Calculated density of states near the Fermi level, maximum shift of a host atom and defect formation energy of 10 point defects in crystals that contain hafnium (r2SCAN, VASP).

| crystal | crystal structure | defect | DOS within 0.4 eV of the Fermi level (states/eV per atom) | max. shift of a host atom (Å) | defect formation energy (eV) |
|---|---|---|---|---|---|
| ZrHfC2 | P4/mmm | Zr-on-Hf antisite, cell of 32 atoms | 0.1 | 0.02 | 0.2 |
| Hf4CN3 | Pm-3m | C-on-N antisite, cell of 32 atoms | 0.3 | 0.03 | 1.4 |
| HfWCN | P3m1 | H interstitial, cell of 37 atoms | 0.3 | 0.06 | -0.5 |
| HfTaNbC3 | P3m1 | C vacancy (next to 3 Hf and 3 Ta), cell of 23 atoms | 0.3 | 0.08 | 1.5 |
| Zr3Hf2CN4 | R3m | N vacancy (site 2 of 4), cell of 29 atoms | 0.3 | 0.08 | 3.7 |
| ZrHfCN | R3m | C vacancy, cell of 27 atoms | 0.3 | 0.10 | 2.3 |
| HfTiN2 | P4/mmm | Hf vacancy, cell of 31 atoms | 0.4 | 0.11 | 3.0 |
| HfIr3 | Cu3Au type | O interstitial, cell of 33 atoms | 0.6 | 0.15 | 0.4 |
| SrHfSb2 | R-3m | Sb vacancy, cell of 27 atoms | 0.3 | 0.24 | 3.3 |
| HfH2 | I4/mmm | Hf interstitial, cell of 25 atoms | 0.2 | 1.06 | 10.8 |

The Hf interstitial in HfH2 has the largest maximum shift of a host atom (1.06 Å), the Zr-on-Hf antisite in ZrHfC2 the smallest maximum shift of a host atom (0.02 Å). Where the maximum shift of a host atom is larger, the defect formation energy is mostly higher as well.

The trend does not hold for the O interstitial in HfIr3 and the N vacancy in Zr3Hf2CN4. The O interstitial in HfIr3 has the larger maximum shift of a host atom, 0.15 Å against 0.08 Å, but its defect formation energy is lower, 0.4 eV against 3.7 eV. Mean maximum shift of a host atom: 0.06 Å for the 6 crystals that contain carbon, 0.39 Å for the rest.

Each defect is neutral, and its energy assumes exchange of atoms with the pure elements.